For 9 crystals that contain oxygen, I calculated the band gap, formation energy and effective hole mass with PBEsol in SIESTA 5.4.2, and the results are in the table below. Keep in mind that the mean atomic mass comes from the formula, not from the calculations.

```
crystal,band gap (eV),mean atomic mass (u),formation energy (eV/atom),hole mass (mₑ)
Ba4NaSb3O (I4/mcm),0.594,105.95,-1.449,0.673
MgZn3O4 (Cm),1.410,35.56,-1.855,0.733
Zr4SO7 (Pmm2),1.631,42.41,-3.265,1.153
Sc2AlInO6 (P-6m2),2.460,32.77,-3.013,1.242
Ba3Sc2O6 (I4/mmm),2.001,54.35,-3.284,1.317
Mg2CdHg3O6 (C2/m),1.261,71.57,-1.300,1.656
Ba3SrTaNbO9 (P3m1),3.061,61.16,-3.182,1.681
Li2NbBiO6 (R-3),1.338,41.18,-1.895,2.201
Na4SiGeO6 (Cm),3.257,24.06,-2.171,3.735
```

Looking at formation energy, Mg2CdHg3O6 comes out highest at -1.300 eV/atom and Ba3Sc2O6 lowest at -3.284 eV/atom. On the whole, the formation energy falls as the band gap rises in this table. Na4SiGeO6 and Zr4SO7 go the other way. The band gap is 3.257 eV for Na4SiGeO6 and 1.631 eV for Zr4SO7, so larger for Na4SiGeO6, but the formation energy of Na4SiGeO6 is higher, -2.171 eV/atom against -3.265 eV/atom. Ba3SrTaNbO9 and Ba3Sc2O6 are another exception: Ba3SrTaNbO9 has the larger band gap (3.061 eV against 2.001 eV), yet its formation energy is higher than that of Ba3Sc2O6 (-3.182 eV/atom against -3.284 eV/atom).